Change in volume per atom, distance to the site's neighbours and substitution energy of point defects in crystals that contain iridium

Calculated with PBEsol in VASP: change in volume per atom, distance to the site's neighbours and substitution energy of 9 point defects in crystals that contain iridium.

| crystal | crystal structure | defect | change in volume (%) | mean distance to neighbours (Å) | substitution energy (eV) |
|---|---|---|---|---|---|
| IrO2 | P4_2/mnm | Cr-doped, cell of 24 atoms | −1.3 | 1.9270 | −3.302 |
| YIr2 | cubic Laves | Cu-doped, cell of 24 atoms | −0.6 | 2.6171 | 0.521 |
| ScIr2 | cubic Laves | Nb-doped, cell of 24 atoms | −0.5 | 3.0391 | 1.704 |
| AlCuIr | Pmmm | Ni-doped, cell of 24 atoms | −0.4 | 2.6861 | 0.338 |
| Nb3Ir | Pm-3n | Au-doped, cell of 32 atoms | 0.4 | 2.8966 | 1.235 |
| Al2CuIr | P6_3mc | Au-doped, cell of 32 atoms | 0.7 | 2.6840 | 0.559 |
| LaIrSi3 | I4mm | Al-doped, cell of 25 atoms | 0.8 | 2.6116 | 0.443 |
| IrS2 | Pa-3 | Nb-doped, cell of 24 atoms | 1.2 | 2.4145 | −1.894 |
| AlIr | CsCl type | Cd-doped, cell of 32 atoms | 1.3 | 2.6825 | 2.433 |

The table shows a tendency: a larger distance to the site's neighbours goes mostly with a higher substitution energy. Ni-doped AlCuIr and Cu-doped YIr2 go against this. Ni-doped AlCuIr has the larger distance to the site's neighbours (2.6861 Å against 2.6171 Å), yet its substitution energy is lower: 0.338 eV against 0.521 eV. Likewise, Au-doped Nb3Ir does not follow the rule when set against Cd-doped AlIr. Its distance to the site's neighbours is larger (2.8966 Å against 2.6825 Å), but its substitution energy is lower (1.235 eV against 2.433 eV).

Each defect is neutral, and its energy counts atoms exchanged with the pure elements.